### Calculated mean nearest-neighbour distance and density of crystals that contain lithium

In this table, 11 crystals that contain lithium appear with their mean nearest-neighbour distance and density. None of the numbers were measured. All were calculated with PBE+D3(BJ) in SIESTA.

```
crystal,mean nearest-neighbour distance (Å),density (g/cm³)
Li2Te (antifluorite),2.7677,3.6
Li3AlH6 (R-3),1.7681,1.1
LiBr (CsCl type),3.0059,3.4
LiLaF4 (P-6m2),2.3724,5.0
NaLiBr2 (P4/mmm),2.8445,3.4
Li3LaBi2 (P-3m1),2.8945,6.8
BaLi4N2 (I4_1/amd),2.0947,3.1
Li5BrCl4 (I4/mmm),2.5017,2.5
Li4SO (P4/mmm),2.1624,1.9
BaLiP (P-62m),2.9959,3.9
Li2O (antifluorite),1.9835,2.1
```

At the top end of the density range stands Li3LaBi2 with 6.8 g/cm³. The bottom end is Li3AlH6 with 1.1 g/cm³. Crystals with a larger mean nearest-neighbour distance mostly have a higher density as well, though the rule does not hold for every pair. One exception is LiBr: its mean nearest-neighbour distance is larger than that of LiLaF4 (3.0059 Å against 2.3724 Å), yet its density is lower, at 3.4 g/cm³ against 5.0 g/cm³.